**Table of band gaps for crystals that contain zirconium**

Calculations with HSE06 in VASP 6.6.1 gave the band gaps of the 13 crystals that contain zirconium shown below. The geometries come from an earlier relaxation with r2SCAN. The mean atomic mass is not a computed result. It follows from the chemical formula.

| crystal | mean atomic mass (u) | band gap (eV) |
|---|---|---|
| ZrHf2VO8 (Cmmm) | 52.3 | 2.70 |
| ZrTiPb2O6 (I4mm) | 64.9 | 3.42 |
| Mg2ZrTiO6 (P4/mmm) | 28.4 | 1.86 |
| BaCaZrHfO6 (I-4) | 54.3 | 5.45 |
| Ba3ZrSn2O9 (P-3m1) | 59.0 | 4.49 |
| ZrO2 (P4_2/nmc) | 41.1 | 5.73 |
| Ba2Sr2Zr3HfO12 (P-1) | 54.7 | 5.03 |
| Zr3Ga (Cu3Au type) | 85.8 | 0.00 |
| ZrHfNb2O8 (Amm2) | 48.6 | 0.00 |
| ZrTiGe2O6 (P4mm) | 38.0 | 2.34 |
| Ba2Sr2ZrHf3O12 (P-1) | 63.4 | 5.23 |
| ZrSe2 (I4_1/amd) | 83.1 | 0.55 |
| Zr3GeO8 (Amm2) | 39.5 | 4.36 |

No clear relation between mean atomic mass and band gap is apparent in this table. Averaged over the 4 crystals that contain barium, the band gap is 5.05 eV. The remaining crystals average 2.33 eV.